# Platinum-doped crystals and their change in volume per atom, substitution energy and distance to the site's neighbours

We calculated the change in volume per atom, substitution energy and distance to the site's neighbours of 12 platinum-doped crystals with PET-OMAD-S, using UPET. The results are given in the table.

```
crystal    crystal structure                      defect  change in volume (%)  substitution energy (eV)  mean distance to neighbours (Å)
TlBiSeS                  R3m  Pt-doped, cell of 28 atoms                -2.257                      1.61                            2.739
Mg5Au                    R32  Pt-doped, cell of 24 atoms                -1.467                     -0.45                            2.969
In4CuAg                 I422  Pt-doped, cell of 24 atoms                -1.159                     -1.29                            2.796
CuAu                  P4/mmm  Pt-doped, cell of 32 atoms                -0.504                     -0.27                            2.696
Ag                       fcc  Pt-doped, cell of 27 atoms                -0.494                     -0.01                            2.848
ZnPd                  P4/mmm  Pt-doped, cell of 32 atoms                 0.122                     -0.01                            2.706
Cr3Ir                  Pm-3n  Pt-doped, cell of 32 atoms                 0.205                      0.12                            2.585
ScCu2                 I4/mmm  Pt-doped, cell of 27 atoms                 0.930                     -1.61                            2.718
LiBeCuIr               F-43m  Pt-doped, cell of 32 atoms                 0.976                     -1.02                            2.397
CuH                 wurtzite  Pt-doped, cell of 36 atoms                 1.182                     -0.23                            1.777
Cu                       fcc  Pt-doped, cell of 27 atoms                 1.446                     -0.57                            2.566
Li2NbOsO6                 R3  Pt-doped, cell of 40 atoms                 1.812                      5.60                            2.041
```

- At 5.60 eV, the substitution energy of Pt-doped Li2NbOsO6 is the highest in the set. The substitution energy of Pt-doped ScCu2 is the lowest, at -1.61 eV.
- The distance to the site's neighbours shows no clear trend with the substitution energy.
- For the 6 crystals that contain copper, the mean substitution energy is -0.83 eV, against 1.14 eV for the rest.

All defects are neutral, and their energies refer to exchange of atoms with the pure elements.